# Minimum direct gap and formation energy results for crystals that contain calcium

This record gives calculated minimum direct gap and formation energy for 19 crystals that contain calcium. The calculations were run in Quantum ESPRESSO with PBEsol. The mean atomic mass was not a result of the calculations. It followed from the chemical formula.

```json
[
  {"crystal": "CaIn2Se4 (Aem2)", "minimum direct gap (eV)": 1.4, "mean atomic mass (u)": 83.66, "formation energy (eV/atom)": -0.8519},
  {"crystal": "CaBr2 (Pnnm)", "minimum direct gap (eV)": 4.5, "mean atomic mass (u)": 66.63, "formation energy (eV/atom)": -2.1949},
  {"crystal": "Ca3GeSe4 (Pm-3m)", "minimum direct gap (eV)": 0.7, "mean atomic mass (u)": 63.59, "formation energy (eV/atom)": -1.5631},
  {"crystal": "BaCaHf2O6 (Fm-3m)", "minimum direct gap (eV)": 3.7, "mean atomic mass (u)": 63.04, "formation energy (eV/atom)": -3.3921},
  {"crystal": "SrCaHf2O6 (I-42m)", "minimum direct gap (eV)": 4.3, "mean atomic mass (u)": 58.07, "formation energy (eV/atom)": -3.4594},
  {"crystal": "CaAs2C (R-3m)", "minimum direct gap (eV)": 0.6, "mean atomic mass (u)": 50.48, "formation energy (eV/atom)": 0.3259},
  {"crystal": "SrCaZrHfO6 (F-43m)", "minimum direct gap (eV)": 3.5, "mean atomic mass (u)": 49.34, "formation energy (eV/atom)": -3.3300},
  {"crystal": "RbCaHfNbO6 (F-43m)", "minimum direct gap (eV)": 2.5, "mean atomic mass (u)": 49.29, "formation energy (eV/atom)": -2.9547},
  {"crystal": "CaTaSbO6 (F-43m)", "minimum direct gap (eV)": 3.2, "mean atomic mass (u)": 48.75, "formation energy (eV/atom)": -2.3626},
  {"crystal": "SrCaSn2O6 (Amm2)", "minimum direct gap (eV)": 2.2, "mean atomic mass (u)": 46.11, "formation energy (eV/atom)": -2.1970},
  {"crystal": "CaCo2S4 (spinel)", "minimum direct gap (eV)": 0.9, "mean atomic mass (u)": 40.88, "formation energy (eV/atom)": -0.7698},
  {"crystal": "CaCl2 (rutile)", "minimum direct gap (eV)": 5.2, "mean atomic mass (u)": 36.99, "formation energy (eV/atom)": -2.4663},
  {"crystal": "Ca4ZrO6 (R-3c)", "minimum direct gap (eV)": 3.6, "mean atomic mass (u)": 31.59, "formation energy (eV/atom)": -3.0974},
  {"crystal": "Ca2TiGeO6 (P4/mmm)", "minimum direct gap (eV)": 2.5, "mean atomic mass (u)": 29.66, "formation energy (eV/atom)": -2.7587},
  {"crystal": "K2CaTiO4 (Pmm2)", "minimum direct gap (eV)": 0.7, "mean atomic mass (u)": 28.77, "formation energy (eV/atom)": -2.3175},
  {"crystal": "Ca2SiO4 (Pnma)", "minimum direct gap (eV)": 4.4, "mean atomic mass (u)": 24.61, "formation energy (eV/atom)": -3.1722},
  {"crystal": "Ca2MgF6 (Immm)", "minimum direct gap (eV)": 6.8, "mean atomic mass (u)": 24.27, "formation energy (eV/atom)": -3.7541},
  {"crystal": "Ca3PH3 (Pm-3m)", "minimum direct gap (eV)": 2.7, "mean atomic mass (u)": 22.03, "formation energy (eV/atom)": -0.5838},
  {"crystal": "CaLiAlF6 (P-31c)", "minimum direct gap (eV)": 7.8, "mean atomic mass (u)": 20.89, "formation energy (eV/atom)": -3.5944}
]
```

Crystals with a higher formation energy generally had a smaller minimum direct gap. Against the tendency, CaBr2 shows a higher formation energy than RbCaHfNbO6 (-2.1949 eV/atom vs. -2.9547 eV/atom), while its minimum direct gap is larger (4.5 eV vs. 2.5 eV). The 4 crystals that contain hafnium had a mean formation energy of -3.2841 eV/atom, the others one of -2.0905 eV/atom. The upper end of the formation energy range was 0.3259 eV/atom, for CaAs2C. The lower end was -3.7541 eV/atom, for Ca2MgF6. These calculations did not establish whether every crystal listed could be made. Some of them existed only on paper.